### Calculated band gaps of crystals that contain scandium

This table gives the band gaps of 12 crystals that contain scandium as calculated with PBE in Quantum ESPRESSO. Lattice and atomic positions were taken from an earlier relaxation carried out with PBEsol. No calculation enters the mean atomic mass, which follows from the composition given by each formula.

| crystal | band gap (eV) | mean atomic mass (u) |
|---|---|---|
| LaScSb (I4/mmm) | 0.00 | 101.9 |
| ScIn3 (Cu3Au type) | 0.00 | 97.4 |
| Sc4ZnGa2Ru (R-3m) | 0.00 | 60.7 |
| Sc3CdC (Pm-3m) | 0.00 | 51.9 |
| ScInN2 (R-3m) | 1.90 | 46.9 |
| Y2Sc2InN5 (R-3m) | 0.57 | 45.3 |
| ScAl2BiO6 (I-42m) | 2.74 | 40.4 |
| ScAlInN3 (Imm2) | 1.94 | 38.1 |
| ScGa3O6 (Cm) | 2.87 | 35.0 |
| Sc2GaN3 (Cm) | 1.51 | 33.6 |
| Sc2GaInB2N6 (C2) | 1.71 | 31.7 |
| Sc4N3F3 (C2) | 1.91 | 27.9 |

In most pairs of crystals, the one with the higher mean atomic mass has the smaller band gap. Compare ScAl2BiO6 with Sc2GaInB2N6: although ScAl2BiO6 has the higher mean atomic mass, 40.4 u as opposed to 31.7 u, its band gap (2.74 eV) is larger than that of Sc2GaInB2N6 (1.71 eV).